**The c-axis product of resistivity and mean free path, volume per atom, c-axis Drude plasma energy and lattice parameter c of crystals of the CdI2 type**

Calculations with PBEsol, performed in VASP, provide the c-axis product of resistivity and mean free path, volume per atom, c-axis Drude plasma energy and lattice parameter c of 9 crystals of the CdI2 type, which are shown in the table.

```
crystal  c-axis product of resistivity and mean free path (×10⁻¹⁶ Ω m²)  volume per atom (Å³)  c-axis Drude plasma energy (eV)  c (Å)
Ti2N                                                              6.892                 12.09                            4.227   4.75
Zr2C                                                             32.045                 16.91                            2.198   5.40
Co2Rh                                                             6.081                 11.71                            5.945   6.15
Al2Pt                                                             9.059                 15.26                            7.031   6.22
Ti2C                                                             26.293                 12.95                            2.482   4.88
W2Mo                                                              7.399                 15.61                            7.942   2.73
Hf2C                                                             25.455                 16.04                            2.701   5.27
NbTe2                                                            26.686                 25.39                            2.839   6.68
V2C                                                              21.561                 10.59                            2.573   4.48
```

A larger c-axis product of resistivity and mean free path usually goes together with a larger volume per atom in this table. The comparison of Ti2C with W2Mo runs against this pattern. Although Ti2C has a larger c-axis product of resistivity and mean free path (26.293 ×10⁻¹⁶ Ω m² versus 7.399 ×10⁻¹⁶ Ω m²), its volume per atom of 12.95 Å³ is smaller than that of W2Mo (15.61 Å³). Likewise, V2C has a larger c-axis product of resistivity and mean free path than Ti2N (21.561 ×10⁻¹⁶ Ω m² and 6.892 ×10⁻¹⁶ Ω m², respectively), and yet its volume per atom is smaller, with 10.59 Å³ compared with 12.09 Å³. In the series Ti2C 12.95 Å³, Zr2C 16.91 Å³, Hf2C 16.04 Å³, only one element changes, moving down a group of the periodic table, but the volume per atom neither rises nor falls all the way.